Here you find 12 point defects in crystals that contain cadmium, each with its change in volume per atom and substitution energy. These numbers come from r2SCAN calculations run in the unnamed plane-wave code.

```
crystal,crystal structure,defect,change in volume (%),substitution energy (eV)
CdCuAgSiS4,I-4,"Tl-doped, cell of 32 atoms",1.52,1.33
Cd3Se2S,Cm,"P-doped, cell of 36 atoms",0.02,2.50
CdS,zinc blende,"Si-doped, cell of 32 atoms",0.25,2.84
Cd3Pd,Cu3Au type,"Pt-doped, cell of 32 atoms",0.00,0.07
CdSe,rock salt,"As-doped, cell of 54 atoms",-0.06,1.99
Cd5HgS6,P3m1,"P-doped, cell of 36 atoms",0.09,2.67
Mg2ZnCdO4,P4/mmm,"N-doped, cell of 32 atoms",-0.24,4.80
Cd2Hg2Te3Se,R3m,"Sb-doped, cell of 32 atoms",1.97,1.45
CdHg2Te3,P3m1,"As-doped, cell of 24 atoms",-2.30,1.02
Cd2AsP3,C2,"In-doped, cell of 24 atoms",1.33,0.59
Cd5Hg2Te6Se,Imm2,"Bi-doped, cell of 28 atoms",0.40,1.88
CdCu2GeTe4,I-42m,"Bi-doped, cell of 32 atoms",0.38,1.16
```

The change in volume per atom is largest for Sb-doped Cd2Hg2Te3Se (1.97 %) and smallest for As-doped CdHg2Te3 (-2.30 %). Knowing the change in volume per atom of a crystal here does not tell you much about its substitution energy.

These are neutral defects. Their energies are calculated for atoms exchanged with the pure elements.